The following table contains calculated maximum atomic spin moments for 17 crystals that contain oxygen. The calculations were done with r2SCAN in VASP 6.6.1. Prior to these calculations, the crystal structures were relaxed with PBEsol. The mean atomic mass follows from the formula alone and is not a result of the calculations.

| crystal | structure | mean atomic mass (u) | max. spin moment of an atom (μB) |
|---|---|---|---|
| KZr2TiO6 | Amm2 | 36.5 | 0.715 |
| CdFe2O4 | I4_1/amd | 41.2 | 4.063 |
| KLaRuSnO6 | F-43m | 49.4 | 1.408 |
| TiTaNbVO8 | Pmm2 | 41.7 | 1.805 |
| GdScO3 | Pnma | 50.0 | 6.754 |
| CdFeTeO | Pmmm | 78.0 | 3.109 |
| BaSrMn2O6 | Fm-3m | 43.1 | 2.763 |
| CdCu2O3 | P6_3mc | 47.9 | 0.624 |
| LiMgFe4O8 | F-43m | 27.3 | 4.002 |
| NbVO4 | Pc | 34.6 | 1.727 |
| Na2Ta3MnO8 | R3m | 55.1 | 4.302 |
| SrFeAgO3 | P2/m | 49.9 | 2.731 |
| ScFe2BiO6 | P4/mmm | 46.2 | 2.955 |
| HfTiNbGeO8 | P222 | 43.3 | 0.626 |
| KCeIrO4 | I4mm | 62.2 | 0.230 |
| VO2 | Pnma | 27.6 | 1.096 |
| HfMnO3 | R3c | 56.3 | 4.504 |

The maximum atomic spin moment ranges from 0.230 μB for KCeIrO4 to 6.754 μB for GdScO3. The maximum atomic spin moments show no clear dependence on the mean atomic masses in this table. GdScO3 and SrFeAgO3 have nearly the same mean atomic mass (50.0 u and 49.9 u), but clearly different maximum atomic spin moments (6.754 μB and 2.731 μB).